Data set on films with (010) faces that contain chlorine, with surface energy and band gap

The table lists surface energy and band gap for 6 films with (010) faces that contain chlorine, all calculated with PBE in VASP 6.6.1.

| crystal | crystal structure | film | surface energy (J/m²) | band gap (eV) |
|---|---|---|---|---|
| Bi4PClO4(010) | C2/m | 5.8 Å | 0.54 | 0.0 |
| Ni3P2Cl2(010) | C2/m | 6.3 Å | 0.27 | 0.0 |
| Na2MnCl4(010) | Pbam | 12.0 Å | 0.20 | 2.1 |
| KCdCl3(010) | Pnma | 8.1 Å | 0.16 | 3.7 |
| Cs3ClO(010) | Pnma | 9.0 Å | 0.13 | 1.2 |
| NaLiCl2O8(010) | Amm2 | 6.8 Å | 0.08 | 5.4 |

Where the surface energy was higher, the band gap was mostly smaller. The comparison of Na2MnCl4(010) with Cs3ClO(010) ran the other way. With 0.20 J/m² against 0.13 J/m², Na2MnCl4(010) had the higher surface energy, yet its band gap of 2.1 eV was larger than the 1.2 eV of Cs3ClO(010).